## Results for crystals of space group Cm: band gaps

The band gaps of 13 crystals of space group Cm were computed in VASP at the r2SCAN+D4 level and are listed here. Structures come from a prior relaxation with r2SCAN+D3(BJ). No calculation enters the mean atomic mass, which the formula alone fixes.

```
crystal   band gap (eV)  mean atomic mass (u)
Bi5SbTe9            0.7                   154
Bi3SbTe6            0.6                   151
Hg4Se3S             1.3                   134
BiSb5Te9            0.4                   131
In6Se5S             0.9                    93
AlIn7Se8            1.0                    91
In2SeS              1.5                    85
AlInSe2             1.6                    75
Ga6Se5S             1.5                    70
AlIn7S8             1.5                    68
Al6Se5S             1.6                    49
SbP5                0.4                    46
AsP5                0.4                    38
```

In this table, the mean atomic mass and the band gap show no clear relation. Split by whether they contain antimony, the crystals differ in mean band gap: 0.5 eV for those 4, 1.3 eV for the others. In the series Al6Se5S 1.6 eV, Ga6Se5S 1.5 eV, In6Se5S 0.9 eV, one element moves down a group, and the band gap falls at each step.